## Table of distance to the site's neighbours and change in volume per atom for point defects in crystals that contain lead

The table below gives calculated distance to the site's neighbours and change in volume per atom for 6 point defects in crystals that contain lead, obtained with PET-OMat-S+D3(BJ) as implemented in UPET.

| crystal | crystal structure | defect | mean distance to neighbours (Å) | change in volume (%) |
|---|---|---|---|---|
| CdPbI4 | P3m1 | In-doped, cell of 24 atoms | 3.1405 | 1.0 |
| PbI2 | P6_3mc | Cu-doped, cell of 24 atoms | 2.9433 | -3.6 |
| Si5PbC6 | P3m1 | 4.17% N | 1.8528 | 0.2 |
| SiPbAs2 | R3m | In-doped, −1.5% biaxial strain in the (0001) plane, cell of 28 atoms | 2.7020 | -0.5 |
| CaPbF4 | P2_1/m | 6.25% O | 2.3398 | -0.3 |
| SnPbO2 | P4/nmm | 6.25% N, +1.6% biaxial strain in the (001) plane | 2.2929 | -0.8 |

Across these entries, change in volume per atom does not follow distance to the site's neighbours in any obvious way. Across the set, distance to the site's neighbours ranges from 1.8528 Å for Si5PbC6 with 4.17% N to 3.1405 Å for In-doped CdPbI4.